Exercise: comparing minimum direct gap and effective hole mass across crystals of space group R3m that contain germanium

Let us work through a set of 9 crystals of space group R3m that contain germanium. Their minimum direct gap and effective hole mass were calculated with CP2K 2026.2 at the PBE level and are listed below. The structures used here were relaxed beforehand with PBEsol. The mean atomic mass listed here follows from the formula and does not depend on the calculations.

\begin{tabular}{lrrr}
\hline
crystal & minimum direct gap (eV) & mean atomic mass (u) & hole mass (mₑ) \\
\hline
Si6GeC7 & 3.158 & 23.23 & 0.65 \\
Si7GeC8 & 3.044 & 22.83 & 0.67 \\
ZrTiGe2O6 & 2.679 & 38.03 & 1.42 \\
Hf2NiPtGe2 & 1.333 & 126.00 & 0.55 \\
Si7Ge & 1.320 & 33.65 & 0.20 \\
Ti2Pt2SiGe & 1.245 & 97.77 & 0.70 \\
Si7Ge3 & 0.994 & 41.45 & 0.16 \\
GePbTeS & 0.397 & 109.87 & 0.11 \\
GePb4Te4Se & 0.387 & 149.08 & 0.18 \\
\hline
\end{tabular}

In most rows, the mean atomic mass is lower when the minimum direct gap is larger. This is a tendency rather than a strict rule. An exception appears with Hf2NiPtGe2 and Si7Ge3. Although Hf2NiPtGe2 has the larger minimum direct gap (1.333 eV against 0.994 eV), its mean atomic mass of 126.00 u is higher than the 41.45 u of Si7Ge3. Of all the crystals listed, Si6GeC7 has the largest minimum direct gap, 3.158 eV, while GePb4Te4Se has the smallest, 0.387 eV. Compare Hf2NiPtGe2 and Si7Ge. Their minimum direct gap is nearly the same (1.333 eV and 1.320 eV), but their mean atomic mass differs clearly: 126.00 u against 33.65 u.